## Table of density of states near the Fermi level and net spin moment per atom: crystals of space group P3m1

The following 13 crystals of space group P3m1 were calculated with r2SCAN in VASP, and the table reports their density of states near the Fermi level and net spin moment per atom. Structural relaxation was carried out beforehand with PBE, and the resulting structures were used without further change. Of the quantities listed, the mean atomic mass is the one determined by the formula and not by the calculations.

| crystal | mean atomic mass (u) | DOS within 0.2 eV of the Fermi level (states/eV per atom) | net moment per atom (μB) |
|---|---|---|---|
| MnFe2Co7 | 57.9 | 0.77 | 2.10 |
| Fe2Co7Pt | 71.9 | 0.83 | 1.84 |
| FeCo2Ni | 58.1 | 0.62 | 1.76 |
| Fe2NiIr | 90.7 | 1.18 | 1.75 |
| EuSnPN | 78.9 | 0.80 | 1.62 |
| Co7Ir3 | 98.9 | 0.81 | 1.46 |
| Co2NCl | 41.8 | 0.66 | 0.98 |
| NiPt2Rh | 137.9 | 1.11 | 0.73 |
| TiCrN2 | 32.0 | 0.55 | 0.69 |
| VSnPbC | 97.2 | 0.53 | 0.63 |
| TiMoCN | 42.5 | 0.34 | 0.24 |
| NbCrW3N5 | 76.6 | 0.48 | 0.17 |
| Zn2CuO3 | 40.4 | 0.51 | 0.17 |

For FeCo2Ni the net spin moment per atom is 1.76 μB and the density of states near the Fermi level 0.62 states/eV per atom. For Fe2NiIr the values are 1.75 μB and 1.18 states/eV per atom, so only the density of states near the Fermi level differs appreciably. The net spin moments per atom and densities of states near the Fermi level broadly follow each other: where the net spin moment per atom is larger, the density of states near the Fermi level is mostly higher too. A case that does not fit is the comparison of FeCo2Ni (net spin moment per atom 1.76 μB, density of states near the Fermi level 0.62 states/eV per atom) with NiPt2Rh (net spin moment per atom 0.73 μB, density of states near the Fermi level 1.11 states/eV per atom), where the larger net spin moment per atom is accompanied by a lower density of states near the Fermi level. Of the crystals in the table, 4 contain iron. Their mean net spin moment per atom is 1.86 μB, while that of the rest is 0.74 μB.

Calculations of this kind do not show whether all of these crystals can be made, and some of them exist only on paper.